Calculated formation energy, volume per atom and density of states near the Fermi level of crystals of space group P3m1

The table below lists the formation energy, volume per atom and density of states near the Fermi level of 14 crystals of space group P3m1, all calculated with PBEsol in VASP.

\begin{tabular}{lrrr}
\hline
crystal & formation energy (eV/atom) & volume per atom (Å³) & DOS within 0.2 eV of the Fermi level (states/eV per atom) \\
\hline
Ga3Bi2As & -0.0133 & 28.59 & 0.12 \\
SrZn2CO & -0.4846 & 14.30 & 0.13 \\
Ti2SiCN2 & -1.1374 & 9.01 & 0.20 \\
GaAuTeSe & -0.1466 & 27.29 & 0.21 \\
CuAg & 0.1024 & 14.20 & 0.29 \\
YAgTeO & -1.3999 & 22.40 & 0.30 \\
Pd3Pt2Si3Ge2 & -0.2400 & 16.60 & 0.38 \\
MgHg2Se2S & -0.4560 & 21.35 & 0.41 \\
Nb3CrMoN5 & -1.0181 & 9.99 & 0.44 \\
CrW3CN3 & -0.3559 & 9.65 & 0.47 \\
CrWMo2N4 & -0.5658 & 9.40 & 0.50 \\
In2Ni2Pd & -0.2079 & 16.14 & 0.54 \\
TaVGe & 0.0823 & 16.05 & 0.69 \\
InCoNi2Bi & 0.1424 & 17.08 & 1.33 \\
\hline
\end{tabular}

No clear connection between the density of states near the Fermi level and the formation energy can be seen among these crystals.